Here we summarize PET-OMat-S calculations in UPET of the volume per atom, transverse speed of sound and Young's modulus for 10 crystals of three elements.

```
crystal            volume per atom (Å³)  transverse speed of sound (km/s)  Young's modulus (GPa)
CuAg5Sn2 (Pmm2)                    18.7                               1.1                     34
Ga3Sb2P (Imm2)                     26.7                               2.6                     82
Pd2SiGe (P4mm)                     15.3                               2.2                    109
TiGa5Fe2 (I4/mmm)                  14.4                               2.5                    118
Al3Fe4Ni (Cmmm)                    11.6                               2.8                    138
WMoGe (R3m)                        16.0                               2.3                    168
Al2CoCu (I4/mmm)                   12.4                               3.4                    173
Mn2CoNi (Pmm2)                     10.6                               3.3                    235
Fe2CoNi5 (Pmmm)                    11.0                               3.3                    242
TaMoN2 (P-6)                       11.2                               3.3                    330
```

In this table, Al2CoCu has the highest transverse speed of sound, at 3.4 km/s, and CuAg5Sn2 the lowest, at 1.1 km/s. Crystals with a higher transverse speed of sound mostly have a higher Young's modulus as well, though the trend is not strict. Compare Ga3Sb2P and WMoGe. The transverse speed of sound is higher for Ga3Sb2P (2.6 km/s against 2.3 km/s), but the Young's modulus of Ga3Sb2P is lower (82 GPa against 168 GPa), contrary to the trend. Al2CoCu and Fe2CoNi5 also go against the tendency. The transverse speed of sound of Al2CoCu is higher (3.4 km/s against 3.3 km/s), but its Young's modulus (173 GPa) is lower than that of Fe2CoNi5 (242 GPa). If we split the table, the 3 crystals that contain cobalt come to a mean transverse speed of sound of 3.3 km/s, compared with 2.4 km/s for the remaining ones.